For 19 sheets that contain selenium, the electron affinity and ionisation energy were obtained from HSE06@PBE calculations carried out in GPAW 26.7.0, and the results are compiled below. The geometries used here were obtained from an earlier relaxation with PBE+D3(BJ).

| crystal | form | electron affinity (eV) | ionisation energy (eV) |
|---|---|---|---|
| HfSn2SeS5 | 2 layers | 5.32 | 6.687 |
| In3Se2S | single layer | 4.10 | 6.557 |
| ZrHfSeS3 | 2 layers | 4.84 | 6.468 |
| Sn3Se4S2 | single layer | 5.02 | 6.454 |
| ZnCd3Se4 | 3 layers | 4.42 | 6.321 |
| ZrHfSe3S | single layer | 4.73 | 6.095 |
| GaInSeS | 3 layers | 4.47 | 6.040 |
| Ga3Se2S | 2 layers | 3.62 | 6.033 |
| InBiSe3 | single layer | 4.90 | 5.964 |
| Zr3HfSe8 | 2 layers | 4.81 | 5.915 |
| ZrHf2Se6 | 2 layers | 4.72 | 5.891 |
| GaInTeSe | single layer | 3.91 | 5.870 |
| PtSe2 | parallel, Se over Se | 4.32 | 5.676 |
| Bi2Sb2Te3Se3 | single layer | 4.35 | 5.431 |
| MoSe2 | parallel, Se over Se | 3.55 | 5.354 |
| Ga2TeSe | 2 layers | 3.66 | 5.290 |
| Sb2Se3 | 4 layers | 4.05 | 5.278 |
| BiSb3Te4Se2 | single layer | 4.05 | 5.115 |
| Sb4Te3Se3 | single layer | 3.91 | 4.589 |

The ionisation energies range from 4.589 eV for Sb4Te3Se3 to 6.687 eV for HfSn2SeS5. A broad positive correlation between electron affinity and ionisation energy is observed, with a larger electron affinity mostly going together with a higher ionisation energy. An exception is provided by InBiSe3 and In3Se2S: InBiSe3 has the larger electron affinity (4.90 eV against 4.10 eV), yet its ionisation energy is lower (5.964 eV against 6.557 eV). Similar electron affinities are obtained for In3Se2S and BiSb3Te4Se2 (4.10 eV against 4.05 eV), whereas their ionisation energies are clearly distinct (6.557 eV against 5.115 eV). When the crystals are divided according to whether they contain antimony, mean ionisation energies of 5.103 eV (for the 4 that do) and 6.041 eV (for the others) are obtained.